Below are formation energy, Debye temperature and minimum optical phonon frequency for 11 crystals of space group Amm2. The values come from MACE-MPA-0 calculations run in MACE.

```
crystal,formation energy (eV/atom),elastic Debye temperature (K),min. optical phonon at Γ (cm⁻¹)
WMo5C6,-0.09,622.7,127.0
TaMo2CN2,-0.47,583.1,131.4
TiNbAl4,-0.40,561.3,171.0
KScHf2O6,-3.28,437.7,82.2
Ca3Ti2SnO9,-2.94,413.6,117.5
Ta3B2C,-0.34,398.0,91.5
CoCu,0.15,391.1,116.0
Ti2Co5Ir,-0.31,390.6,91.7
ZrNbGe2O6,-2.24,311.3,73.1
BaScSiGe,-0.48,240.0,96.9
GaIn3BiAs3,-0.12,170.3,25.4
```

622.7 K for WMo5C6 is the highest Debye temperature listed. The lowest is 170.3 K, for GaIn3BiAs3. Crystals with a higher Debye temperature mostly have a higher minimum optical phonon frequency as well. KScHf2O6 and CoCu go against this. KScHf2O6 has the higher Debye temperature (437.7 K against 391.1 K), yet its minimum optical phonon frequency is lower: 82.2 cm⁻¹ against 116.0 cm⁻¹. Of the crystals listed, 3 contain carbon. For them the Debye temperature averages 534.6 K. The remaining crystals average 364.5 K.